The density, mean nearest-neighbour distance, formation energy and density of states near the Fermi level of 14 crystals of space group Pm are listed below. They were computed with SIESTA 5.4.2, using LDA.

```
crystal      density (g/cm³)  mean nearest-neighbour distance (Å)  formation energy (eV/atom)  DOS within 0.2 eV of the Fermi level (states/eV per atom)
CoNi2Cu3Sn2            9.925                                 2.53                     −0.0036                                                        0.6
Ag3Au3Sn2             13.300                                 2.88                     −0.0835                                                        0.3
Cr3Ru3P2               8.854                                 2.32                     −0.0984                                                        0.8
Ag3Pd3Sn2             11.191                                 2.75                     −0.2852                                                        0.3
TaPtAs2I2              8.857                                 2.62                     −0.3273                                                        0.4
Ni3PdGe4               8.789                                 2.35                     −0.3458                                                        0.3
Ni3RuSi3Ge             7.314                                 2.31                     −0.5400                                                        0.2
Ni2PdIrSi4             8.530                                 2.30                     −0.6408                                                        0.2
Hf3VAlSi3              9.150                                 2.52                     −0.6595                                                        0.3
Co2PtRuSi4             8.763                                 2.29                     −0.6639                                                        0.4
PdPt2RuSi4            10.331                                 2.41                     −0.7025                                                        0.3
Ti3VSi4                4.627                                 2.43                     −0.7704                                                        0.5
HfTi3Si4               6.105                                 2.48                     −0.8715                                                        0.3
ZrHfIrP               11.942                                 2.57                     −1.1248                                                        0.6
```

Crystals with a higher density mostly have a larger mean nearest-neighbour distance as well. There are exceptions. The tendency fails for Cr3Ru3P2 and HfTi3Si4. Of the two, Cr3Ru3P2 has the higher density, with 8.854 g/cm³ against 6.105 g/cm³. But the mean nearest-neighbour distance of Cr3Ru3P2 is smaller: 2.32 Å against 2.48 Å. The mean nearest-neighbour distance of Ag3Au3Sn2 is 2.88 Å, the largest in the table. The mean nearest-neighbour distance of Co2PtRuSi4 is 2.29 Å, the smallest. A calculated crystal is not necessarily one that can be made. These calculations do not decide this. Some of the crystals here are known only on paper.